The following table brings together 11 crystals of space group P4/mmm, with elastic constant C44, volume per atom, Poisson's ratio and bulk modulus for each, as calculated with MACE-MPA-0 in the program MACE.

| crystal | C44 (GPa) | volume per atom (Å³) | Poisson's ratio | bulk modulus (GPa) |
|---|---|---|---|---|
| ZrTiCN | 145.2 | 11.3 | 0.2292 | 252 |
| TiGaCo2 | 96.7 | 12.4 | 0.3132 | 173 |
| TiVFe2 | 86.9 | 12.4 | 0.2818 | 160 |
| Ba2HfRuO6 | 82.2 | 14.2 | 0.2846 | 164 |
| TaNbW2 | 70.0 | 17.1 | 0.3547 | 284 |
| CsYHf2O6 | 62.2 | 14.2 | 0.2896 | 165 |
| Ba2NbAsO6 | 59.2 | 14.7 | 0.2693 | 115 |
| TiPbSO2 | 35.6 | 15.7 | 0.2696 | 110 |
| BaSrBiSb5 | 10.3 | 31.1 | 0.3976 | 44 |
| LaTiSeO2 | 7.0 | 16.1 | 0.3698 | 136 |
| Al3Co | 7.0 | 14.0 | 0.3837 | 92 |

In most cases, the crystals with the higher elastic constant C44 are also the ones with the higher bulk modulus. Not every crystal follows suit. Although TiGaCo2 exceeds TaNbW2 in elastic constant C44, with 96.7 GPa against 70.0 GPa, its bulk modulus of 173 GPa is lower than that of TaNbW2, which is 284 GPa.